The band gap, ionisation energy and surface energy of 10 films with (11-20) faces appear in the table that follows. They come from calculations with PBEsol, carried out in VASP.

```
crystal,crystal structure,film,band gap (eV),ionisation energy (eV),surface energy (J/m²)
Cd5Te2SeS2(11-20),R3m,6.5 Å,1.51,5.526,0.31
Ga2SbP(11-20),P3m1,6.1 Å,0.30,5.029,0.53
Al3GaO6(11-20),R-3,7.3 Å,3.03,7.329,1.71
AlInP2(11-20),R3m,6.0 Å,0.56,5.487,0.84
AuGe2SbTe5(11-20),P3m1,4.2 Å,0.41,4.327,0.23
TlAgSe2(11-20),R3m,6.5 Å,0.21,5.288,0.27
MgZnCdO3(11-20),P3m1,6.6 Å,1.37,5.722,0.95
ZnSiP2(11-20),P3m1,7.5 Å,0.48,5.184,0.60
GaAlP2(11-20),R3m,9.6 Å,0.89,5.527,0.94
InTlS2(11-20),R-3m,3.8 Å,1.67,5.821,0.23
```

As a general tendency, where the ionisation energy is higher, the band gap is larger too. Compare TlAgSe2(11-20) with AuGe2SbTe5(11-20): TlAgSe2(11-20) has the higher ionisation energy, 5.288 eV as against 4.327 eV, and yet its band gap (0.21 eV) is smaller than that of AuGe2SbTe5(11-20) (0.41 eV). Of all the crystals listed, Al3GaO6(11-20) has the largest band gap (3.03 eV) and TlAgSe2(11-20) the smallest (0.21 eV).